Crystals of two elements: band gaps

LDA (VWN)+SOC calculations in FLEUR supplied the band gaps of the 15 crystals of two elements in the following table. No relaxation was performed at this stage. The structures had already been relaxed with PBE. Only the mean atomic mass is not a computed value. It is given by the formula of each crystal.

```
crystal	mean atomic mass (u)	band gap (eV)
MgS (rock salt)	28.18	2.51
ScN (rock salt)	29.48	0.00
SrH2 (fluorite)	29.88	0.43
SrF2 (fluorite)	41.87	6.40
SiGe (zinc blende)	50.36	0.47
SrCl2 (fluorite)	52.84	4.78
CeO2 (fluorite)	57.37	1.76
TiGe (zinc blende)	60.25	0.16
CdS (rock salt)	72.23	0.00
SnS (rock salt)	75.38	0.15
LaN (rock salt)	76.46	0.00
CeN (rock salt)	77.06	0.00
GeSn (NiAs type)	95.67	0.00
GeSn (zinc blende)	95.67	0.00
GePb (zinc blende)	139.91	0.00
```

On the whole, the mean atomic mass is lower where the band gap is larger. CeO2 and ScN do not fit the pattern. With 1.76 eV, CeO2 has a larger band gap than ScN with 0.00 eV, yet the mean atomic mass of CeO2 (57.37 u) is higher than that of ScN (29.48 u). SrCl2 and SrH2 likewise depart from the tendency. With 4.78 eV against 0.43 eV, SrCl2 has the larger band gap, but its mean atomic mass (52.84 u) is higher than that of SrH2 (29.88 u).